## Crystals of three elements: calculated density and volume per atom

This entry collects density and volume per atom for 19 crystals of three elements. The values come from PBE calculations carried out in VASP 6.6.1. The mean atomic mass given for each crystal follows from its formula alone.

\begin{tabular}{lrrr}
\hline
crystal & density (g/cm³) & mean atomic mass (u) & volume per atom (Å³) \\
\hline
RbLi3O2 (P-3m1) & 1.826 & 23.0 & 20.962 \\
B2AsN (R3m) & 4.620 & 27.6 & 9.933 \\
Mg3Zn5O8 (Amm2) & 4.257 & 33.0 & 12.868 \\
ZrGe3O8 (Pm) & 4.011 & 36.4 & 15.079 \\
YScN2 (Cm) & 5.109 & 40.5 & 13.154 \\
AlGa2P3 (C222\_1) & 3.442 & 43.2 & 20.855 \\
ZnCo2S4 (spinel) & 4.632 & 44.5 & 15.951 \\
FeNiP (Pm) & 7.284 & 48.5 & 11.057 \\
Zr2HfO6 (I4/mmm) & 7.614 & 50.8 & 11.073 \\
KNaBr3 (R-3c) & 2.989 & 60.4 & 33.531 \\
KBiO2 (P6\_3/mmc) & 5.402 & 70.0 & 21.525 \\
Sr2Br2O (Cmmm) & 4.247 & 70.2 & 27.454 \\
La2MgCu2 (P4/mbm) & 5.731 & 85.8 & 24.871 \\
TiRu4Mo3 (Cmmm) & 10.408 & 92.5 & 14.757 \\
InCuAg2 (P3m1) & 9.073 & 98.5 & 18.032 \\
GaInSb2 (P-4m2) & 5.348 & 107.0 & 33.226 \\
GaAgTe2 (R3m) & 5.566 & 108.2 & 32.282 \\
InAg2Sn (P4/mmm) & 8.556 & 112.3 & 21.798 \\
YAuSn (half-Heusler) & 8.792 & 134.9 & 25.472 \\
\hline
\end{tabular}

The density ranges from 1.826 g/cm³ for RbLi3O2 to 10.408 g/cm³ for TiRu4Mo3. Crystals with a higher density generally have a higher mean atomic mass as well, though not without exception. The tendency does not hold for B2AsN and KNaBr3. Although B2AsN has a higher density (4.620 g/cm³, against 2.989 g/cm³ for KNaBr3), its mean atomic mass of 27.6 u is lower than the 60.4 u of KNaBr3. More room per atom, 33.531 Å³ against 9.933 Å³, explains why KNaBr3 is less dense than B2AsN although its atoms are heavier. Density being mean atomic mass divided by volume per atom, the volume wins out here. The same departure is seen for Zr2HfO6 relative to GaInSb2, where Zr2HfO6 has the higher density (7.614 g/cm³ against 5.348 g/cm³) and yet a mean atomic mass that is lower (50.8 u versus 107.0 u). The volume per atom of GaInSb2 is 33.226 Å³, compared with 11.073 Å³ for Zr2HfO6. Since density is mean atomic mass divided by volume per atom, this is why GaInSb2 is the less dense crystal even though its atoms are heavier. Splitting the table, the 3 crystals that contain silver give a mean density of 7.732 g/cm³, while the others give 5.357 g/cm³.